This table covers 9 films that contain barium. It shows electron affinity, band gap and ionisation energy. Each value is an HSE06@PBE result from GPAW. All structures come from an earlier relaxation with r2SCAN.

```
crystal	crystal structure	film	electron affinity (eV)	band gap (eV)	ionisation energy (eV)
BaCd2As2(10-11)	P-3m1	6.9 Å	3.4	1.1	4.5
BaCdSbF(100)	P4/nmm	4.6 Å	2.7	1.2	3.8
Ba2PCl(11-20)	R-3m	4.6 Å	1.5	1.9	3.4
BaSe(110)	rock salt	9.3 Å	1.7	2.8	4.5
Ba2MgSO6(110)	Fm-3m	8.2 Å	3.3	2.9	6.2
BaNa2S2(11-20)	P-3m1	13.6 Å	1.7	3.4	5.1
BaH2(100)	Pnma	13.3 Å	1.6	3.8	5.5
BaO2(001)	I4/mmm	13.5 Å	1.7	4.1	5.7
CsBaI3(100)	Pnma	9.1 Å	2.0	4.6	6.6
```

CsBaI3(100) has the largest band gap in the table, at 4.6 eV. BaCd2As2(10-11) has the smallest band gap, at 1.1 eV. Crystals with a higher ionisation energy mostly have a larger band gap as well. The trend is not strict. Not every crystal fits. BaCd2As2(10-11) has a higher ionisation energy than Ba2PCl(11-20) (4.5 eV against 3.4 eV), but a smaller band gap (1.1 eV against 1.9 eV).